### Crystals of space group Cm: calculated mean nearest-neighbour distance and minimum direct gap

For 14 crystals of space group Cm, the table gives the mean nearest-neighbour distance and minimum direct gap. These values come from calculations with r2SCAN+rVV10, carried out in the unnamed code.

| crystal | mean nearest-neighbour distance (Å) | minimum direct gap (eV) |
|---|---|---|
| Y2SiGeO7 | 1.7761 | 5.08 |
| Ga3Tl3TeSe5 | 2.5085 | 0.51 |
| ZrTiSnSe6 | 2.6079 | 0.68 |
| Sc2SiGeO7 | 1.7444 | 5.22 |
| W4Te5S3 | 2.5350 | 1.16 |
| MgCd5S6 | 2.4938 | 1.87 |
| BiSb3Te2Se4 | 2.8888 | 0.49 |
| La3LuO6 | 2.3018 | 4.30 |
| BiSb5Te6Se3 | 2.9855 | 0.23 |
| SiGeN2O | 1.6958 | 4.66 |
| W3Te5S | 2.5819 | 1.14 |
| Ge2Sb4Te7Se | 2.9431 | 0.29 |
| AlGa2BN4 | 1.7408 | 3.34 |
| Sn4Se3S5 | 2.6067 | 1.39 |

As a rule, though not a strict one, the crystals with a larger mean nearest-neighbour distance are those with a smaller minimum direct gap. The tendency does not always hold. For Sn4Se3S5 the mean nearest-neighbour distance is 2.6067 Å, for Ga3Tl3TeSe5 it is 2.5085 Å. The minimum direct gap of Sn4Se3S5 is 1.39 eV, which is larger than the 0.51 eV of Ga3Tl3TeSe5.